The table lists mean nearest-neighbour distance and density for 11 crystals that contain gallium, calculated with PBEsol in VASP 6.6.1. The mean atomic mass is not a result of the calculations. It follows directly from the formula.

```
crystal      structure  mean nearest-neighbour distance (Å)  density (g/cm³)  mean atomic mass (u)
AlGaP2O8            C2                                1.577             2.69                 23.89
Al4Ga4PN7           Cm                                1.927             4.50                 32.24
Ga3In2Sb3N8         Pm                                2.005             6.41                 57.26
YGaIn4N6         P-3m1                                2.299             7.87                 58.50
Ga2SbP3          I-4m2                                2.417             4.27                 59.02
CsGaSeO           Pmm2                                2.287             4.95                 74.40
GaIn2As2N           Cm                                2.204             5.97                 77.20
Ga2In4Sb3P3       P3m1                                2.571             5.22                 88.08
RbGaTeSe          Fmmm                                2.737             4.94                 90.44
Ga3InSb4           R3m                                2.666             5.60                101.38
Zr10AlGaPb6      P-31m                                2.870             9.62                125.12
```

In most pairs, the crystal with the higher mean atomic mass also has the larger mean nearest-neighbour distance. The tendency does not hold for GaIn2As2N and YGaIn4N6. The mean atomic mass of GaIn2As2N is higher, at 77.20 u against 58.50 u, but its mean nearest-neighbour distance is smaller: 2.204 Å against 2.299 Å. Zr10AlGaPb6 tops the table in mean nearest-neighbour distance with 2.870 Å, while AlGaP2O8 comes last with 1.577 Å.